Listed here are 12 point defects in crystals that contain hafnium, each with its change in volume per atom and distance to the site's neighbours as calculated in UPET 0.3.1 at the PET-OMAD-S level.

\begin{tabular}{lrrrr}
\hline
crystal & crystal structure & defect & change in volume (\%) & mean distance to neighbours (Å) \\
\hline
HfAl3 & I4/mmm & Ti-doped, cell of 32 atoms & -0.959 & 2.835 \\
Zr3HfS8 & Pm & Ta-doped, cell of 24 atoms & -1.783 & 2.520 \\
ZrHf2C2N & P3m1 & 25\% Sn, +2.4\% biaxial strain in the (0001) plane & 0.703 & 2.383 \\
ZrHfTaN3 & P3m1 & 3.7\% O & 0.124 & 2.350 \\
Hf5N4 & R-3m & Zr-doped, cell of 36 atoms & 0.187 & 2.284 \\
ZrHfC2 & R-3m & Mo-doped, +1\% biaxial strain in the (0001) plane, cell of 32 atoms & -0.852 & 2.281 \\
Hf2InN & P6\_3/mmc & Nb-doped, cell of 32 atoms & -0.476 & 2.242 \\
Hf2TiCN2 & I4mm & W-doped, cell of 30 atoms & 0.141 & 2.242 \\
Hf3Ta3BC5 & Cm & 11.1\% Ti & -0.326 & 2.234 \\
ZrHfCN & P3m1 & 25\% W & -2.837 & 2.214 \\
HfMoC & P3m1 & N-doped, cell of 27 atoms & -0.329 & 2.176 \\
HfMoN2 & P-6m2 & 25\% V & -1.615 & 2.123 \\
\hline
\end{tabular}

We could not find any clear connection between the distance to the site's neighbours and the change in volume per atom in these crystals. The largest change in volume per atom in the table belongs to ZrHf2C2N with 25% Sn (0.703 %), and the smallest to ZrHfCN with 25% W (-2.837 %). A similar distance to the site's neighbours does not guarantee a similar change in volume per atom, as W-doped Hf2TiCN2 and ZrHfCN with 25% W show. Their distance to the site's neighbours values are 2.242 Å and 2.214 Å, but their change in volume per atom values are 0.141 % and -2.837 %.